**Calculated mean nearest-neighbour distance, minimum direct gap and density for crystals of space group Imm2**

The mean nearest-neighbour distance, minimum direct gap and density shown here were calculated for 8 crystals of space group Imm2 with VASP at the MS2 level.

```
crystal	mean nearest-neighbour distance (Å)	minimum direct gap (eV)	density (g/cm³)
YScInN3	2.2982	1.9	6.2
Cd5Te2Se2S	2.6667	0.8	5.5
AlGa2Sb2As	2.5601	0.5	5.1
Al3Ga2Sb4As	2.6053	0.9	4.7
Si3GeSn2	2.4756	1.1	4.3
MgSiO3	1.8090	5.1	3.9
Si7GeSn2	2.4249	0.2	3.7
Al3Ga2AsP4	2.3745	1.9	3.3
```

A larger minimum direct gap tends to come with a smaller mean nearest-neighbour distance. Al3Ga2Sb4As and Si7GeSn2 go against this. Al3Ga2Sb4As has the larger minimum direct gap (0.9 eV against 0.2 eV), yet its mean nearest-neighbour distance, 2.6053 Å, is larger than that of Si7GeSn2, 2.4249 Å. Cd5Te2Se2S and MgSiO3 mark the two ends of the range in mean nearest-neighbour distance, with 2.6667 Å and 1.8090 Å.